Table 1 gives calculated values of minimum optical phonon frequency, lattice parameter b and density for 8 crystals of space group Pm that contain phosphorus. The calculations used MACE-MPA-0+D3(BJ) and were run in MACE 0.3.16.

```
crystal,min. optical phonon at Γ (cm⁻¹),b (Å),density (g/cm³)
Ga5InAs3P3,52.4,3.97,4.831
GaIn7As2P6,40.5,4.18,4.855
Al2Ga6P7N,80.6,3.78,3.851
In7BAs2P6,37.4,4.09,4.868
Al2Ga2Sb3P,52.3,4.20,4.617
AlIn7As2P6,40.8,4.18,4.700
Al4Ga2As3P3,67.7,3.93,3.647
ZrTiP2Cl2,83.2,3.60,3.256
```

Of the crystals listed, ZrTiP2Cl2 has the highest minimum optical phonon frequency, at 83.2 cm⁻¹. The lowest minimum optical phonon frequency belongs to In7BAs2P6, at 37.4 cm⁻¹. Where the minimum optical phonon frequency is higher, the density is usually lower. A counterexample is found in Ga5InAs3P3 and Al2Ga2Sb3P. With 52.4 cm⁻¹ against 52.3 cm⁻¹, Ga5InAs3P3 has the higher minimum optical phonon frequency. With 4.831 g/cm³ against 4.617 g/cm³, its density is still higher than that of Al2Ga2Sb3P. A mean minimum optical phonon frequency of 42.8 cm⁻¹ is found for the 4 crystals that contain indium. The other crystals give a mean of 71.0 cm⁻¹. The calculations do not establish that all of these crystals can be made. Several exist only as theoretical structures.